**Crystals of four elements: band gap and effective hole mass**

The band gap and effective hole mass shown below were computed for 7 crystals of four elements using LDA (VWN) in FLEUR. Structural relaxation had been carried out beforehand with r2SCAN+D3(BJ), and these structures were used without change. The mean atomic mass is not a result of the calculations but follows directly from the chemical formula.

<table>
<tr><th>crystal</th><th>structure</th><th>mean atomic mass (u)</th><th>band gap (eV)</th><th>hole mass (mₑ)</th></tr>
<tr><td>GaInTeSe</td><td>R3m</td><td>97.8</td><td>0.35</td><td>0.1</td></tr>
<tr><td>WMoSe2S2</td><td>Pm</td><td>83.6</td><td>0.82</td><td>0.8</td></tr>
<tr><td>WMoTe2Se2</td><td>P-6m2</td><td>115.5</td><td>0.43</td><td>0.6</td></tr>
<tr><td>Mo2TeSeS2</td><td>P3m1</td><td>77.1</td><td>0.51</td><td>1.0</td></tr>
<tr><td>WMoSe2S2</td><td>Cm</td><td>83.6</td><td>0.79</td><td>0.9</td></tr>
<tr><td>Zr2HfSe3S3</td><td>P3m1</td><td>77.1</td><td>0.50</td><td>0.3</td></tr>
<tr><td>CuBiTeCl2</td><td>Cmcm</td><td>94.2</td><td>1.10</td><td>1.0</td></tr>
</table>

Crystals with a larger band gap tend to have a larger effective hole mass as well. Among the departures from this tendency is WMoSe2S2 (Pm). Its band gap of 0.82 eV exceeds the 0.51 eV of Mo2TeSeS2, whereas its effective hole mass (0.8 mₑ) is smaller than the 1.0 mₑ found for Mo2TeSeS2. Among these crystals, CuBiTeCl2 has the largest band gap, at 1.10 eV, while GaInTeSe has the smallest, at 0.35 eV.

The calculations leave open whether all of these crystals can be made. Several exist, so far, only on paper.